We look at the volume per atom and formation energy of 7 crystals that contain germanium. The numbers are calculated, not measured. The method is LDA, and the program is VASP. The mean atomic mass is not a calculated result. It follows directly from the formula.

```
crystal,volume per atom (Å³),mean atomic mass (u),formation energy (eV/atom)
SrGeO3 (cubic perovskite),10.89,41.6,-2.649
CdGeN2 (R3m),13.29,53.3,0.074
W2MoSi5Ge (Fmm2),13.45,75.2,-0.411
Mo2GeC (P3m1),14.46,69.1,0.415
ZrTiSiGe (Pmmm),16.21,60.0,-0.581
MgGeTeSe (P4/mmm),22.94,75.9,-0.593
Ge3Sn2TeSe4 (I4mm),24.10,89.9,-0.257
```

The highest formation energy in the table is that of Mo2GeC. The lowest is that of SrGeO3. There is no clear tendency linking the mean atomic mass to the formation energy here.